Calculated band gaps for 8 crystals that contain bromine are tabulated here. Method: LAK, program: VASP. Geometries come from an earlier relaxation with PBE. The mean atomic mass is not a calculated result. It follows from the formula.

```
crystal    structure  mean atomic mass (u)  band gap (eV)
Ca2PbBr6       P-3m1                  85.2           3.67
CsPbBr2Cl     P4/mmm                 107.1           2.48
Cd3Br4F2      I4/mmm                  77.2           2.62
KAgBr3           R3c                  77.3           0.00
KBr        rock salt                  59.5           4.81
K3BrCl2        P-6m2                  44.7           4.72
KLaBr2Cl2        R3m                  68.1           4.48
Pd2AsPBr2       P2_1                  79.8           0.19
```

As a rule, though not without exceptions, a crystal with a higher mean atomic mass has a smaller band gap. Not every pair follows this. For Ca2PbBr6 the mean atomic mass is 85.2 u, for KAgBr3 it is 77.3 u, yet the band gap of Ca2PbBr6, at 3.67 eV, is larger than the 0.00 eV of KAgBr3. Crystals that contain chlorine, 3 in all, show a mean band gap of 3.89 eV. For the others the mean is 2.26 eV.